The table lists the longitudinal speed of sound and elastic constant C13 of 12 crystals that contain thallium, calculated with PBE in the unnamed code.

| crystal | structure | longitudinal speed of sound (km/s) | C13 (GPa) |
|---|---|---|---|
| ScZnTlO4 | R3m | 5.335 | 83.9 |
| Y2InTl5 | I4/mmm | 2.609 | 38.9 |
| Tl2Te5 | I4/m | 1.688 | 5.6 |
| YTlO3 | R32 | 4.801 | 86.7 |
| KTlSnF6 | P3m1 | 2.479 | 13.8 |
| ZnInTlO4 | R3m | 4.737 | 86.6 |
| TlPb | R-3m | 2.037 | 24.9 |
| ZnAlTlO4 | R3m | 5.539 | 114.2 |
| ZnGaTlO4 | R3m | 5.160 | 108.7 |
| TlBiTe2 | R-3m | 2.591 | 19.9 |
| La2TlCdAg4 | P4/mmm | 2.896 | 53.4 |
| RbTlSnF6 | P3m1 | 2.271 | 10.9 |

The elastic constant C13 and the longitudinal speed of sound mostly rise together: crystals with a higher elastic constant C13 usually show a higher longitudinal speed of sound. The tendency does not hold for YTlO3 and ScZnTlO4. Although YTlO3 has a higher elastic constant C13 (86.7 GPa, compared with 83.9 GPa), its longitudinal speed of sound is lower: 4.801 km/s against 5.335 km/s.